For 13 crystals of the Cu3Au type we tabulate the lattice parameters a. These are computed results, obtained with PBE using VASP 6.6.1. The mean atomic mass in the table is not a calculated result. It follows directly from the chemical formula.

| crystal | mean atomic mass (u) | a (Å) |
|---|---|---|
| ZnH3 | 17.1 | 2.9362 |
| Si3B | 23.8 | 3.6474 |
| CdH3 | 28.9 | 3.2393 |
| NiS3 | 38.7 | 3.9099 |
| BaO3 | 46.3 | 4.0242 |
| HgH3 | 50.9 | 3.2979 |
| Zn3O | 53.0 | 3.7771 |
| B3Bi | 60.4 | 3.8356 |
| BaCu3 | 82.0 | 4.4884 |
| BiSb3 | 143.6 | 4.8521 |
| Cs3Hf | 144.3 | 6.3443 |
| Hf3Ru | 159.1 | 4.2893 |
| LaHf3 | 168.6 | 4.6351 |

Of the crystals listed, Cs3Hf has the largest lattice parameter a (6.3443 Å) and ZnH3 the smallest (2.9362 Å). There is a tendency, rather than a strict rule, for a higher mean atomic mass to accompany a larger lattice parameter a. Compare HgH3 with NiS3. The mean atomic mass is 50.9 u for HgH3 and 38.7 u for NiS3, so HgH3 has the higher mean atomic mass, but its lattice parameter a is smaller: 3.2979 Å against 3.9099 Å. Compare BiSb3 and Cs3Hf: their mean atomic masses are almost equal, at 143.6 u and 144.3 u, whereas their lattice parameters a differ markedly, at 4.8521 Å and 6.3443 Å. Of the crystals in the table, 3 contain hafnium. Their lattice parameter a averages 5.0896 Å, against 3.8008 Å for the others. Consider ZnH3 2.9362 Å, CdH3 3.2393 Å, HgH3 3.2979 Å. Here a single element moves down its group, and with each step the lattice parameter a becomes larger.